This log entry collects the maximum shift of a host atom, outward shift of the neighbours and density of states near the Fermi level of 9 point defects in crystals that contain tantalum, calculated at the PBE level in VASP.

```
crystal,crystal structure,defect,max. shift of a host atom (Å),mean outward shift of neighbours (Å),DOS within 0.4 eV of the Fermi level (states/eV per atom)
ZrTa2C3,Pmmm,"C vacancy (site 4 of 4), cell of 23 atoms",0.16,0.1,0.27
TaMoCN,P3m1,"Ta vacancy, cell of 35 atoms",0.21,0.1,0.37
TaNbN2,Cm,"Ta vacancy (3-fold site), cell of 23 atoms",0.09,0.1,0.27
TaVC,P3m1,"C vacancy, cell of 26 atoms",0.10,0.1,0.65
Ta8C5,R-3m,"Ta vacancy (3-fold site), cell of 25 atoms",0.09,0.0,0.43
TaNbCo4,F-43m,"Nb-on-Ta antisite, cell of 24 atoms",0.01,0.0,1.54
Ta5Si3,I4/mcm,"Si vacancy (10-fold site), cell of 31 atoms",0.06,0.0,0.37
TaAl,P4/mmm,"Ta vacancy, cell of 31 atoms",0.04,0.0,0.49
TaSi3C4,P3m1,"C-on-Si antisite (site 1 of 3), cell of 32 atoms",0.23,-0.2,0.23
```

The C-on-Si antisite in TaSi3C4 has the largest maximum shift of a host atom of the set, 0.23 Å, while the smallest maximum shift of a host atom is that of the Nb-on-Ta antisite in TaNbCo4, 0.01 Å. As a rule, though with exceptions, the maximum shift of a host atom is smaller in crystals whose density of states near the Fermi level is higher. Not every pair follows the tendency. The density of states near the Fermi level of the C vacancy in TaVC is higher than that of the Si vacancy in Ta5Si3 (0.65 states/eV per atom versus 0.37 states/eV per atom), while its maximum shift of a host atom of 0.10 Å is larger than the 0.06 Å of the Si vacancy in Ta5Si3. A further pair goes against the trend as well. Compared with the Ta vacancy in TaNbN2, the Ta vacancy in TaMoCN has the higher density of states near the Fermi level, 0.37 states/eV per atom against 0.27 states/eV per atom, but its maximum shift of a host atom, at 0.21 Å, is larger than the 0.09 Å of the Ta vacancy in TaNbN2. Those that contain carbon, 5 in number, average a maximum shift of a host atom of 0.16 Å. For the other crystals the mean is 0.05 Å.